For 6 point defects in crystals that contain germanium, we collect here the change in volume per atom and maximum gap near the Fermi level as calculated with PBE using CP2K.

```
crystal  crystal structure                                            defect  change in volume (%)  max. gap near the Fermi level (eV)
SiGe           zinc blende                                           6.25% C                -4.341                               0.446
Si5Ge                 P3m1                         C-doped, cell of 36 atoms                -3.806                               0.506
Si2Ge                   Cm                         B-doped, cell of 24 atoms                -3.650                               0.498
HfGeO4                Cmmm  12.5% F, −0.8% biaxial strain in the (010) plane                -0.103                               1.777
ZrPtGe        half-Heusler                        Lu-doped, cell of 24 atoms                 1.059                               1.225
GeO2              P4_2/mnm                        Ga-doped, cell of 24 atoms                 1.102                               1.049
```

There is a general trend for the maximum gap near the Fermi level to be larger where the change in volume per atom is larger. Not every crystal follows this pattern. Compare Ga-doped GeO2 and HfGeO4 with 12.5% F, whose change in volume per atom values are 1.102 % and -0.103 %, respectively. Although the change in volume per atom of Ga-doped GeO2 is larger, its maximum gap near the Fermi level (1.049 eV) is smaller than that of HfGeO4 with 12.5% F (1.777 eV).